Table of elastic constant C12 and elastic constant C44 for crystals of space group P-4m2

The table lists 19 crystals of space group P-4m2. For each, it gives the elastic constant C12 and elastic constant C44. The values were calculated with SevenNet-0 in SevenNet.

```
crystal      C12 (GPa)  C44 (GPa)
Si7Ge            50.43         50
GaInAs2          26.64         24
CuBiTe2          28.54          3
AlInAs2          30.47         27
ScGaCdC2        159.03         43
Mn2NiCuBiSb      72.33         21
Fe2Co3Ni3       140.35         70
In2SbAs          29.14         15
NbCo3Rh3W       191.89         66
TiSiC2          119.62         75
ZnCuO2           98.58         41
Rb3K3Ag2O2       10.90         10
Mn2NiCuSb2       71.55         21
TaCo3Rh3W       196.88         74
WSiC2           124.07         36
Al2RuMo5        178.04         57
Al2SbP           40.58         30
NbSiC2           80.04         55
MnFeNi3Pd3      510.36         55
```

The elastic constant C44 was highest for TiSiC2 (75 GPa) and lowest for CuBiTe2 (3 GPa). Elastic constant C44 and elastic constant C12 tended to rise together. A higher elastic constant C44 usually came with a higher elastic constant C12. Compare TiSiC2 with MnFeNi3Pd3. The elastic constant C44 of TiSiC2 was 75 GPa, that of MnFeNi3Pd3 was 55 GPa. The elastic constant C12 came to 119.62 GPa and 510.36 GPa. So the elastic constant C12 of TiSiC2 was lower, against the tendency. Si7Ge was another exception. Its elastic constant C44 was higher than that of WSiC2 (50 GPa against 36 GPa). Yet its elastic constant C12 was lower than that of WSiC2 (50.43 GPa against 124.07 GPa).